Crystals of space group Amm2: effective electron mass, band gap and density

Calculations with r2SCAN in VASP supplied the effective electron mass, band gap and density shown for the 12 crystals of space group Amm2 in this table.

| crystal | electron mass (mₑ) | band gap (eV) | density (g/cm³) |
|---|---|---|---|
| Al3InP4 | 0.332 | 1.698 | 3.060 |
| Mn2SeSO8 | 0.537 | 1.765 | 3.843 |
| Al3InO4 | 0.941 | 2.449 | 3.857 |
| CaTiO3 | 0.720 | 2.594 | 3.892 |
| Al4Sb3As | 0.153 | 0.846 | 4.091 |
| AlGaIn2AsP3 | 0.125 | 1.151 | 4.362 |
| ZnCdSi4O10 | 0.441 | 3.325 | 4.650 |
| YScAlN3 | 0.355 | 0.806 | 4.658 |
| Zr3SiO8 | 1.365 | 4.012 | 5.465 |
| ZnCdGe4O10 | 0.243 | 2.036 | 5.765 |
| ZnCdSn4O10 | 0.229 | 1.307 | 6.172 |
| Ba3SrHf2O8 | 0.549 | 4.093 | 7.186 |

There is a broad tendency for the band gap to follow the effective electron mass, so that a larger effective electron mass mostly comes with a larger band gap. Not every pair follows it, however. For YScAlN3 the effective electron mass is 0.355 mₑ and for ZnCdSn4O10 it is 0.229 mₑ, so YScAlN3 has the larger effective electron mass, but its band gap of 0.806 eV is smaller than the 1.307 eV found for ZnCdSn4O10. For ZnCdSi4O10 0.441 mₑ, ZnCdGe4O10 0.243 mₑ, ZnCdSn4O10 0.229 mₑ, the effective electron mass drops at every step as the changing element moves further down its group. No crystal here exceeds Zr3SiO8 in effective electron mass, and none falls below AlGaIn2AsP3, whose value of 0.125 mₑ compares with 1.365 mₑ for Zr3SiO8. Taking only the 8 crystals that contain oxygen, the effective electron mass averages 0.628 mₑ, whereas the others average 0.241 mₑ.